## Volume per atom, transverse speed of sound, shear modulus and bulk modulus for a set of crystals that contain antimony

The table below lists the volume per atom, transverse speed of sound, shear modulus and bulk modulus of 9 crystals that contain antimony, as calculated with PBEsol in the unnamed code.

```
crystal         structure  volume per atom (Å³)  transverse speed of sound (km/s)  shear modulus (GPa)  bulk modulus (GPa)
BaSrSbCl           P4/mmm                35.414                              1.98                17.61                  31
Al2GaCd3Sb3Te3         Cm                31.311                              1.99                21.14                  47
Ga3In3Sb2As4           Cm                27.354                              2.26                28.31                  55
FeSb3                Im-3                23.126                              2.52                47.85                  91
ScSbO3                R3m                14.511                              2.64                34.28                  86
Ca2Sb              I4/mmm                30.492                              2.73                27.24                  37
Al3GaSb3P             R3m                26.609                              2.76                32.59                  59
LuY3Ni4Sb4          P-43m                20.325                              2.84                63.74                 103
MgSb2O6              C2/m                12.459                              2.95                46.81                 103
```

A larger volume per atom tends to go with a lower bulk modulus in this table. Al2GaCd3Sb3Te3 and Ca2Sb run against this tendency. Although Al2GaCd3Sb3Te3 has the larger volume per atom (31.311 Å³, compared with 30.492 Å³ for Ca2Sb), its bulk modulus of 47 GPa is higher than the 37 GPa of Ca2Sb.